Computed ionisation energy, surface energy and mean nearest-neighbour distance for films with (11-20) faces

Each row is one of 10 films with (11-20) faces, and the columns give its ionisation energy, surface energy and mean nearest-neighbour distance as calculated with PBEsol using SIESTA 5.4.2.

```json
[
  {"crystal": "CsAsF6(11-20)", "crystal structure": "R-3", "film": "7.4 Å", "ionisation energy (eV)": 9.18, "surface energy (J/m²)": 0.1, "mean nearest-neighbour distance (Å)": 1.9455},
  {"crystal": "TlSbPBr(11-20)", "crystal structure": "R3m", "film": "7.9 Å", "ionisation energy (eV)": 4.13, "surface energy (J/m²)": 0.3, "mean nearest-neighbour distance (Å)": 2.7536},
  {"crystal": "CsNaF2(11-20)", "crystal structure": "R-3m", "film": "5.7 Å", "ionisation energy (eV)": 4.75, "surface energy (J/m²)": 0.3, "mean nearest-neighbour distance (Å)": 2.4294},
  {"crystal": "InCuSeS(11-20)", "crystal structure": "P3m1", "film": "6.0 Å", "ionisation energy (eV)": 5.13, "surface energy (J/m²)": 0.4, "mean nearest-neighbour distance (Å)": 2.3895},
  {"crystal": "GePb2C(11-20)", "crystal structure": "R3m", "film": "4.1 Å", "ionisation energy (eV)": 4.43, "surface energy (J/m²)": 0.5, "mean nearest-neighbour distance (Å)": 2.3659},
  {"crystal": "Ga2InSbAs2(11-20)", "crystal structure": "P3m1", "film": "6.4 Å", "ionisation energy (eV)": 4.83, "surface energy (J/m²)": 0.5, "mean nearest-neighbour distance (Å)": 2.5484},
  {"crystal": "Ga2SbAs(11-20)", "crystal structure": "R3m", "film": "8.3 Å", "ionisation energy (eV)": 4.66, "surface energy (J/m²)": 0.6, "mean nearest-neighbour distance (Å)": 2.5159},
  {"crystal": "SrAl2Si2(11-20)", "crystal structure": "P-3m1", "film": "8.4 Å", "ionisation energy (eV)": 3.42, "surface energy (J/m²)": 1.0, "mean nearest-neighbour distance (Å)": 2.6085},
  {"crystal": "InN(11-20)", "crystal structure": "wurtzite", "film": "3.6 Å", "ionisation energy (eV)": 5.52, "surface energy (J/m²)": 1.2, "mean nearest-neighbour distance (Å)": 2.0779},
  {"crystal": "LiInO2(11-20)", "crystal structure": "R-3m", "film": "4.8 Å", "ionisation energy (eV)": 4.96, "surface energy (J/m²)": 1.6, "mean nearest-neighbour distance (Å)": 2.0311}
]
```

There is no clear tendency between mean nearest-neighbour distance and surface energy among these crystals. Take the 4 crystals that contain indium. Their mean surface energy is 0.9 J/m², against 0.5 J/m² for the others. Start with the extremes: the surface energy is highest for LiInO2(11-20), at 1.6 J/m², and lowest for CsAsF6(11-20), at 0.1 J/m².